### Crystals that contain oxygen compared by mean nearest-neighbour distance and density

Calculations with PET-OMat-S in UPET give the mean nearest-neighbour distance and density shown here. The set holds 7 crystals that contain oxygen.

\begin{tabular}{lrrr}
\hline
crystal & structure & mean nearest-neighbour distance (Å) & density (g/cm³) \\
\hline
W2Pb6Br3ClO10 & Amm2 & 2.285 & 7.666 \\
La4FeCuO8 & Cmmm & 2.227 & 6.445 \\
Cd2SnO4 & Imma & 2.146 & 6.590 \\
Ca4Mn2Ga2O11 & P4/mmm & 2.043 & 4.364 \\
TiTa2NbO8 & Cmmm & 2.027 & 7.369 \\
HfWO5 & Pmn2\_1 & 1.923 & 7.190 \\
LuBO3 & R-3c & 1.558 & 6.856 \\
\hline
\end{tabular}

Compare the two ends. W2Pb6Br3ClO10 shows the highest density, 7.666 g/cm³. Ca4Mn2Ga2O11 shows the lowest density, 4.364 g/cm³. No clear link between density and mean nearest-neighbour distance appears here.